Calculated work function and density of states near the Fermi level of films with (100) faces

Calculated values of the work function and density of states near the Fermi level for 15 films with (100) faces are summarized below. The calculations used PBEsol as implemented in Quantum ESPRESSO. The crystal structures had been relaxed with PBE before these calculations.

```
crystal,crystal structure,film,work function (eV),DOS within 0.2 eV of the Fermi level (states/eV per atom)
TiPt(100),Pmma,4.6 Å,4.603,1.55
VReSi4(100),C2/m,3.9 Å,4.547,1.39
Ti2NiPt(100),–,"9 Å, Ni at the surface",4.104,1.27
Ti2PdPt(100),–,"9 Å, Pd at the surface",4.373,1.26
TaW(100),Cmmm,9.7 Å,4.093,1.21
W3Mo2(100),C2/m,6.5 Å,4.449,1.03
HfPtGe2(100),Pmn2_1,7.7 Å,4.444,0.67
Ni2PbSb3(100),–,"10 Å, Pb at the surface",4.070,0.64
LaRhSi3(100),I4mm,8.6 Å,4.031,0.47
TiNiSi2(100),Pmn2_1,7.6 Å,4.370,0.46
TiNbO4(100),Cmmm,10.0 Å,4.845,0.46
TaWN2(100),Imm2,8.8 Å,4.525,0.37
NiSb2(100),–,"10 Å, Sb at the surface",4.483,0.35
Mg3Zn5In2(100),–,"8 Å, In at the surface",4.058,0.34
WO2(100),–,"10 Å, O at the surface",5.944,0.33
```

No systematic connection between the density of states near the Fermi level and the work function is apparent in these results. The values of the work function span a range between LaRhSi3(100), at 4.031 eV, and WO2(100), at 5.944 eV.